This report covers 8 crystals of space group Cmmm that contain oxygen. Their minimum direct gap, density and mean nearest-neighbour distance were obtained from r2SCAN+rVV10 calculations carried out in VASP 6.6.1 and are given in the following table. It should be stated that the mean atomic mass follows from the formula alone and is not a calculated quantity.

\begin{tabular}{lrrrr}
\hline
crystal & mean atomic mass (u) & minimum direct gap (eV) & density (g/cm³) & mean nearest-neighbour distance (Å) \\
\hline
Zr2TiPb3O9 & 66.39 & 2.9 & 8.1 & 2.11 \\
Ta2O5 & 63.13 & 3.3 & 7.6 & 1.93 \\
HfGe3O8 & 43.70 & 2.6 & 7.2 & 1.91 \\
GeSnO4 & 42.56 & 1.8 & 6.6 & 1.92 \\
Ge3SnO8 & 38.72 & 2.0 & 6.4 & 1.91 \\
ZrSnO4 & 45.66 & 2.8 & 6.1 & 2.07 \\
SnSiO4 & 35.13 & 3.0 & 5.9 & 1.83 \\
Mg3ZnO4 & 25.29 & 4.3 & 4.5 & 2.09 \\
\hline
\end{tabular}

The table shows a tendency for density and mean atomic mass to increase together, though not without exceptions. One departure from the trend concerns GeSnO4 and ZrSnO4. With a density of 6.6 g/cm³, GeSnO4 lies above ZrSnO4 at 6.1 g/cm³, but its mean atomic mass, 42.56 u, is lower than that of ZrSnO4, 45.66 u. Since density is the mean atomic mass divided by the volume per atom, the larger volume per atom of ZrSnO4 (12.45 Å³, against 10.67 Å³ for GeSnO4) more than offsets its heavier atoms and makes it the less dense crystal. At the upper end of the range, Zr2TiPb3O9 reaches a density of 8.1 g/cm³. At the lower end stands Mg3ZnO4, with 4.5 g/cm³.